The table below lists the minimum direct gap and mean nearest-neighbour distance of 13 crystals that contain hafnium, calculated with PW91 in VASP 6.6.1.

```
crystal     structure  minimum direct gap (eV)  mean nearest-neighbour distance (Å)
HfO2           Pca2_1                      4.6                                 2.07
BaHf2PbO6      P4/mmm                      3.5                                 2.25
HfSi2O6            C2                      5.3                                 1.66
Zr3HfO8         P-4m2                      4.1                                 2.08
ZrHfSe4         P-4m2                      0.4                                 2.68
HfO2           P2_1/c                      4.1                                 2.08
ZrHfO4          P-4m2                      4.3                                 2.07
KHf2BiO6         Amm2                      3.8                                 2.15
HfS2         P4_2/nmc                      0.8                                 2.53
HfTiO4       P2_12_12                      2.6                                 1.96
ZrHfTiO6         P3m1                      1.9                                 2.13
HfO2         P4_2/nmc                      4.7                                 2.07
Ba3ZrHf2O9      P-3m1                      3.6                                 2.28
```

A larger minimum direct gap tends to come with a smaller mean nearest-neighbour distance in this table. It does not hold for Zr3HfO8 and HfTiO4. Here the crystal with the larger minimum direct gap, Zr3HfO8 (4.1 eV against 2.6 eV), is also the one whose mean nearest-neighbour distance is larger (2.08 Å against 1.96 Å). The largest mean nearest-neighbour distance belongs to ZrHfSe4, and the smallest to HfSi2O6. Keep in mind that these calculations say nothing about whether each crystal can be made. Some are known only from calculations.